## Point defects in crystals that contain bismuth: change in volume per atom and maximum gap near the Fermi level

The table lists change in volume per atom and maximum gap near the Fermi level for 9 point defects in crystals that contain bismuth, all computed with r2SCAN in VASP.

| crystal | crystal structure | defect | change in volume (%) | max. gap near the Fermi level (eV) |
|---|---|---|---|---|
| MgBi2O6 | P4_2/mnm | 25% As | −6.742 | 0.96 |
| Al4Bi2O9 | Pbam | Cd-doped, cell of 30 atoms | −0.977 | 3.08 |
| Si3Bi2O9 | P6_3/m | H-doped, cell of 28 atoms | 1.023 | 3.33 |
| ScFeBi2O6 | R3 | 16.7% Cl | 21.584 | 1.60 |
| Ga2BiSe4 | P4/nnc | Zn-doped, cell of 28 atoms | −1.241 | 2.08 |
| BaMg2Bi2 | P-3m1 | 25% Sn | −0.420 | 0.56 |
| AlCdBiTe | R3m | Br-doped, cell of 28 atoms | 1.225 | 0.30 |
| CaBi2O4 | Imma | Ge-doped, cell of 28 atoms | −3.769 | 2.08 |
| ScAl2BiO6 | R3 | Sn-doped, cell of 40 atoms | −0.518 | 1.51 |

Here the change in volume per atom and the maximum gap near the Fermi level look unrelated.